Table of longitudinal speed of sound, entropy at 298 K and elastic constant C12 for crystals that contain lanthanum

Below are 10 crystals that contain lanthanum. For each, the table gives longitudinal speed of sound, entropy at 298 K and elastic constant C12 as calculated with PBEsol in VASP.

```
crystal     structure  longitudinal speed of sound (km/s)  entropy at 298 K (J/(K·mol of atoms))  C12 (GPa)
LaVO4        I4_1/amd                                5.89                                   21.3      38.72
LaAlSi         I4_1md                                5.82                                   28.7      58.02
La2Bi          I4/mmm                                3.36                                   51.1      34.77
NaLaO2           R-3m                                4.80                                   27.9      66.10
La3AlN          Pm-3m                                4.70                                   38.6      34.39
LaNi2     cubic Laves                                4.25                                   39.0      97.82
La2SeO2         P-3m1                                5.13                                   28.9      73.51
LaOs2Si2       I4/mmm                                4.92                                   30.1     104.72
LaCl3          P6_3/m                                3.95                                   34.6      20.35
LaPd3      Cu3Au type                                4.37                                   41.1     100.10
```

Elastic constant C12 ranges from 20.35 GPa for LaCl3 to 104.72 GPa for LaOs2Si2. Elastic constant C12 says little about longitudinal speed of sound in this set. No clear pattern shows. The elastic constant C12 is almost equal for La2Bi (34.77 GPa) and La3AlN (34.39 GPa). The longitudinal speed of sound is not: 3.36 km/s against 4.70 km/s.